# Results for crystals that contain palladium: elastic constant C13, volume per atom and elastic constant C33

We calculated elastic constant C13, volume per atom and elastic constant C33 for 9 crystals that contain palladium with HSE06 in the unnamed plane-wave code, and the results are collected in the table below.

```
crystal    structure  C13 (GPa)  volume per atom (Å³)  C33 (GPa)
PdIrO2          R-3m      172.7                12.422      428.0
TaPd          P4/nmm      174.4                16.352      292.8
GaPd5P        P4/mmm      120.1                14.691      278.9
NiPd2Sn       P4/mmm      132.3                14.891      243.3
CuPd2Sn       P4/mmm      130.6                15.540      195.2
Pd3Se2           R32       56.5                18.781      152.4
SrCuPdGe2      I-4m2       64.3                19.363      124.0
SrPdGe3         I4mm       66.2                20.633      116.3
La2CuPd       P4/mmm       43.3                24.905       93.4
```

In most cases a larger volume per atom goes along with a lower elastic constant C33. The trend breaks for TaPd and NiPd2Sn. With 16.352 Å³ against 14.891 Å³, the volume per atom of TaPd is larger, while its elastic constant C33 of 292.8 GPa is higher than the 243.3 GPa of NiPd2Sn. For volume per atom, the range runs from 12.422 Å³ for PdIrO2 up to 24.905 Å³ for La2CuPd.